Table of formation energy and mean nearest-neighbour distance for crystals that contain molybdenum

We calculated the formation energy and mean nearest-neighbour distance of 10 crystals that contain molybdenum with PBE as implemented in VASP, and the values are collected in the table.

```
crystal      structure  formation energy (eV/atom)  mean nearest-neighbour distance (Å)
Ta2Nb2VMoN6        P-6                     -0.9085                                 2.07
La2MoO6          I-42m                     -2.9329                                 2.07
GaMo4Se8         F-43m                     -0.5865                                 2.47
TiNiMo2Ge8          Pm                     -0.1415                                 2.57
MoSnSe4           Imma                     -0.3446                                 2.58
Al4Co2WMo         Pmm2                     -0.0999                                 2.59
Zr2Mo             Fmmm                      0.0714                                 2.72
NaMo3Se3        P6_3/m                     -0.6383                                 2.72
AgPtMo2           Pmm2                      0.1161                                 2.75
Au6Pt6WMo3        I4mm                      0.2341                                 2.79
```

When the crystals were compared pairwise, the one with the larger mean nearest-neighbour distance usually also had the higher formation energy. An exception was NaMo3Se3, whose mean nearest-neighbour distance of 2.72 Å exceeded the 2.57 Å of TiNiMo2Ge8, while its formation energy of -0.6383 eV/atom was lower than the -0.1415 eV/atom of TiNiMo2Ge8. The calculations say nothing about whether each of these crystals can be prepared. Some have only been proposed in theory.